# Gap between filled and empty levels, maximum atomic spin moment, defect formation energy and maximum shift of a host atom of phosphorus interstitials in crystals that contain phosphorus

The table lists the gap between filled and empty levels, maximum atomic spin moment, defect formation energy and maximum shift of a host atom of 6 phosphorus interstitials in crystals that contain phosphorus. All values were calculated with r2SCAN in the unnamed code.

```
crystal    crystal structure                                                                      defect  gap between filled and empty levels (eV)  max. spin moment of an atom (μB)  defect formation energy (eV)  max. shift of a host atom (Å)
Ga4P3N                 P-4m2                                            P interstitial, cell of 33 atoms                                     0.522                             0.101                          1.30                           0.94
Ga4Sb2AsP                 Pm                                            P interstitial, cell of 33 atoms                                     0.349                             0.192                          2.15                           1.44
Al4As3P                 Amm2                                            P interstitial, cell of 65 atoms                                     0.305                             0.126                          3.07                           1.09
In6AsP5                 C222                                            P interstitial, cell of 25 atoms                                     0.057                             0.138                          2.92                           1.12
AlGaPN                  P3m1  P interstitial, +0.8% biaxial strain in the (0001) plane, cell of 33 atoms                                     0.021                             0.102                          2.46                           1.01
GaP                     R-3m                                            P interstitial, cell of 29 atoms                                     0.000                             0.164                          3.97                           1.24
```

In most cases, a larger gap between filled and empty levels goes with a lower defect formation energy. There may be exceptions. The P interstitial in Al4As3P does not fit the trend when compared with the P interstitial in AlGaPN. It has the larger gap between filled and empty levels of the two (0.305 eV and 0.021 eV). However, its defect formation energy is higher (3.07 eV and 2.46 eV). The gap between filled and empty levels is largest for the P interstitial in Ga4P3N, at 0.522 eV. It is smallest for the P interstitial in GaP, at 0.000 eV. We only look at neutral defects. Their energies refer to exchange of atoms with the pure elements.